For 14 point defects in crystals that contain nitrogen we give the density of states near the Fermi level and defect formation energy. All values were computed with PBE using VASP.

```
crystal,crystal structure,defect,DOS within 0.4 eV of the Fermi level (states/eV per atom),defect formation energy (eV)
WN,WC type,"C interstitial, cell of 37 atoms",0.47,2.60
VMoN2,P6_3/mmc,"V vacancy, cell of 31 atoms",0.41,4.25
Zr2TiN3,P-3m1,"N vacancy (next to 6 Zr), cell of 23 atoms",0.41,3.21
TaNbN,P31m,"Nb-on-Ta antisite, cell of 27 atoms",0.40,-0.06
Hf3NbN4,Pm-3m,"N vacancy (next to 6 Hf), cell of 31 atoms",0.39,3.12
ZrN,I4/mmm,"N vacancy, +3% biaxial strain in the (001) plane, cell of 31 atoms",0.38,-0.40
TaMoN2,P3m1,"Mo vacancy (site 2 of 2), cell of 31 atoms",0.35,0.60
TaNbN2,Pm,"N vacancy (site 3 of 6), cell of 23 atoms",0.25,4.45
AlInSbN,R3m,"N vacancy, cell of 27 atoms",0.24,0.00
TaNbVN3,Amm2,"V-on-Nb antisite, cell of 30 atoms",0.17,0.13
Al2Ga2AsN3,P3m1,"Ga-on-As antisite, cell of 32 atoms",0.11,-0.57
InN,I4/mmm,"H interstitial, −0.75% biaxial strain in the (001) plane, cell of 33 atoms",0.05,0.93
TaN,WC type,"O interstitial, cell of 37 atoms",0.04,0.41
B3AsN2,Imm2,"As-on-B antisite (3-fold site), cell of 30 atoms",0.02,4.30
```

The extremes of density of states near the Fermi level are the C interstitial in WN with 0.47 states/eV per atom and the As-on-B antisite in B3AsN2 with 0.02 states/eV per atom. No clear link between the density of states near the Fermi level and the defect formation energy can be seen here.

Energies are given for neutral defects, taking the pure elements as the source and sink of atoms.